Here are 17 films with (110) faces with their ionisation energy, electron affinity and minimum direct gap. Every value comes from an AM05 calculation run in SIESTA.

| crystal | crystal structure | film | ionisation energy (eV) | electron affinity (eV) | minimum direct gap (eV) |
|---|---|---|---|---|---|
| MgF2(110) | rutile | 9.8 Å | 8.4 | 2.68 | 5.740 |
| ZnCl2(110) | I-42d | 8.3 Å | 7.5 | 3.65 | 3.874 |
| Li2ClF(110) | P4/mmm | 11.8 Å | 7.2 | 0.45 | 6.839 |
| HfO2(110) | I4_1/amd | 5.7 Å | 6.6 | 2.51 | 4.114 |
| CsTlI2(110) | – | 11 Å, Tl at the surface | 5.6 | 2.76 | 2.816 |
| NaBr(110) | rock salt | 6.3 Å | 5.5 | 1.80 | 3.687 |
| GaAs(110) | zinc blende | 4.0 Å | 5.1 | 3.41 | 1.894 |
| InN(110) | zinc blende | 5.4 Å | 5.1 | 4.36 | 0.907 |
| CsKI2(110) | – | 11 Å, K at the surface | 5.0 | 1.43 | 3.610 |
| CsI(110) | – | 11 Å, Cs at the surface | 4.8 | 0.91 | 3.891 |
| ZrNF(110) | half-Heusler | 5.5 Å | 4.6 | 2.16 | 2.538 |
| Sn(110) | diamond | 11.8 Å, H-capped | 4.4 | 4.13 | 0.259 |
| RbNaHI(110) | P4mm | 12.3 Å | 4.3 | 0.90 | 3.511 |
| YInP2(110) | – | 8 Å, Y at the surface | 4.3 | 3.75 | 0.649 |
| NaHO(110) | P2_1/m | 9.4 Å | 4.1 | 0.84 | 3.321 |
| Ba2PtH6(110) | Cmce | 5.4 Å | 3.5 | 1.24 | 2.248 |
| YSc2N3(110) | I4/mmm | 4.6 Å | 2.6 | 2.37 | 0.259 |

Crystals with a larger minimum direct gap tend to have a higher ionisation energy as well, though not in every case. RbNaHI(110) and InN(110) go against this trend. RbNaHI(110) has the larger minimum direct gap (3.511 eV against 0.907 eV), yet its ionisation energy is lower, at 4.3 eV against 5.1 eV. Take ZnCl2(110) and CsI(110). Their minimum direct gaps are almost equal, at 3.874 eV and 3.891 eV, while their ionisation energies, at 7.5 eV and 4.8 eV, are clearly different.